# Calculated band gap, mean nearest-neighbour distance and work function of films that contain calcium

We start with a table of 16 films that contain calcium. Its columns show the band gap, mean nearest-neighbour distance and work function, each calculated with VASP at the r2SCAN level.

| crystal | crystal structure | film | band gap (eV) | mean nearest-neighbour distance (Å) | work function (eV) |
|---|---|---|---|---|---|
| CaB6(110) | Pm-3m | 14.7 Å | 0.000 | 1.86 | 5.2 |
| CaBAs(010) | C2/m | 3.6 Å | 0.000 | 2.19 | 4.8 |
| CaPd2As2(100) | I4/mmm | 4.3 Å | 0.000 | 2.52 | 4.2 |
| CaIn2(11-20) | P6_3/mmc | 4.9 Å | 0.000 | 3.03 | 3.6 |
| CaSi2(11-20) | R-3m | 7.6 Å | 0.000 | 2.54 | 3.6 |
| Ca2ZnN2(100) | I4/mmm | 5.3 Å | 0.000 | 2.01 | 3.6 |
| Ca4Bi2O(100) | I4/mmm | 7.1 Å | 0.000 | 2.71 | 3.5 |
| CaCdAu2(110) | Heusler | 9.7 Å | 0.000 | 2.94 | 3.4 |
| CaHg(110) | CsCl type | 10.5 Å | 0.000 | 3.21 | 3.2 |
| CaCdPb(10-10) | P-62m | 20.0 Å | 0.000 | 3.09 | 3.2 |
| CaAs(10-10) | P-62m | 18.0 Å | 0.000 | 2.79 | 3.2 |
| CaAg(100) | Cmcm | 8.2 Å | 0.000 | 2.95 | 2.9 |
| Ca3Au(010) | Pnma | 14.6 Å | 0.000 | 3.00 | 2.7 |
| CaN2(100) | I4/mmm | 8.9 Å | 0.000 | 1.62 | 2.5 |
| Ca2N(10-11) | R-3m | 9.1 Å | 0.000 | 2.36 | 2.4 |
| SrCaN(110) | P2/m | 9.5 Å | 0.000 | 2.41 | 2.2 |

The mean nearest-neighbour distance ranges from 1.62 Å for CaN2(100) up to 3.21 Å for CaHg(110). If you compare the work function with the mean nearest-neighbour distance, you will not find any clear pattern here.